This table collects 14 crystals of space group P2/m that contain oxygen. Their maximum zone-centre phonon frequency without LO shift, density and lattice parameter a were calculated with MACE at the MACE-MPA-0+D3(BJ) level. Mean atomic masses are taken from the formulas and are not part of the calculated output.

| crystal | mean atomic mass (u) | max. phonon at Γ, no LO shift (cm⁻¹) | density (g/cm³) | a (Å) |
|---|---|---|---|---|
| NaCu7O4 | 44 | 637 | 5.5 | 4.081 |
| Cu7AuO4 | 59 | 626 | 7.4 | 4.242 |
| AgSbH4O4 | 30 | 3668 | 4.7 | 4.368 |
| HfSi2GeO8 | 36 | 881 | 6.5 | 4.403 |
| Si2GeSnO8 | 31 | 875 | 5.5 | 4.420 |
| ZrSi2GeO8 | 29 | 860 | 5.1 | 4.438 |
| AgAsH4O4 | 25 | 3676 | 4.1 | 4.469 |
| BaSrP4O12 | 30 | 903 | 4.4 | 4.571 |
| ZnCdH4O4 | 25 | 3715 | 4.5 | 4.613 |
| MgZnH4O4 | 16 | 3736 | 3.2 | 4.625 |
| BaSrAs4O12 | 40 | 726 | 5.0 | 4.950 |
| Mg4GeSnO8 | 30 | 700 | 4.7 | 5.132 |
| Mg4ZrSnO8 | 31 | 682 | 4.5 | 5.179 |
| BaSrBi4O12 | 70 | 589 | 6.7 | 5.647 |

Crystals with a higher mean atomic mass tend to have a lower maximum zone-centre phonon frequency without LO shift, though not in every case. One exception is HfSi2GeO8. Its mean atomic mass is higher than that of Mg4GeSnO8 (36 u against 30 u), yet its maximum zone-centre phonon frequency without LO shift is higher (881 cm⁻¹ against 700 cm⁻¹). AgSbH4O4 and ZrSi2GeO8 form another exception. The mean atomic mass of AgSbH4O4 is 30 u and that of ZrSi2GeO8 is 29 u, so AgSbH4O4 has the higher mean atomic mass of the two. Its maximum zone-centre phonon frequency without LO shift, however, is higher: 3668 cm⁻¹ for AgSbH4O4 against 860 cm⁻¹ for ZrSi2GeO8. Of the crystals in the table, 4 contain hydrogen. Their mean maximum zone-centre phonon frequency without LO shift is 3699 cm⁻¹, while the rest average 748 cm⁻¹.

Calculations of this kind do not show whether all of these crystals can actually be made, and some of them exist only on paper.